### Calculated band gap and ionisation energy for films that contain sulfur

Listed here are 13 films that contain sulfur with their band gap and ionisation energy. These are calculated values, obtained with SCAN in VASP 6.6.1, not measurements. All structures were first relaxed with r2SCAN. Only then were the listed properties calculated, with a different method.

```
crystal         crystal structure    film  band gap (eV)  ionisation energy (eV)
ZrHfS4(100)                 I-4m2  10.1 Å          1.252                    6.35
RbKS3(100)                 Cmc2_1   7.4 Å          2.015                    4.74
Sn2Pb3S5(010)                C2/m  11.7 Å          1.436                    4.51
Zn2TeS(11-20)                 R3m   8.1 Å          2.232                    5.71
KYS2(11-20)                  R-3m   6.1 Å          2.186                    4.47
CsCrS2(11-20)                R-3m   7.3 Å          0.874                    3.25
SrS(110)                rock salt  16.9 Å          2.483                    4.29
TlS(101)                   I4/mcm   5.1 Å          1.618                    5.17
CuInS2(110)                 I-42d   7.8 Å          0.941                    5.24
Ag2SO4(010)                  Fddd  14.2 Å          1.587                    6.39
CdS(110)              zinc blende   6.2 Å          2.107                    6.13
Zr2HfS6(10-10)              P-3m1   8.1 Å          1.562                    6.77
Hg3TeS2(11-20)               P3m1   8.8 Å          0.841                    5.44
```

The band gap does not follow the ionisation energy in any clear way across the crystals listed. Of the crystals listed, SrS(110) has the largest band gap, at 2.483 eV, and Hg3TeS2(11-20) has the smallest band gap, at 0.841 eV. Sn2Pb3S5(010) and KYS2(11-20) have nearly the same ionisation energy (4.51 eV and 4.47 eV), but clearly different band gaps: 1.436 eV and 2.186 eV.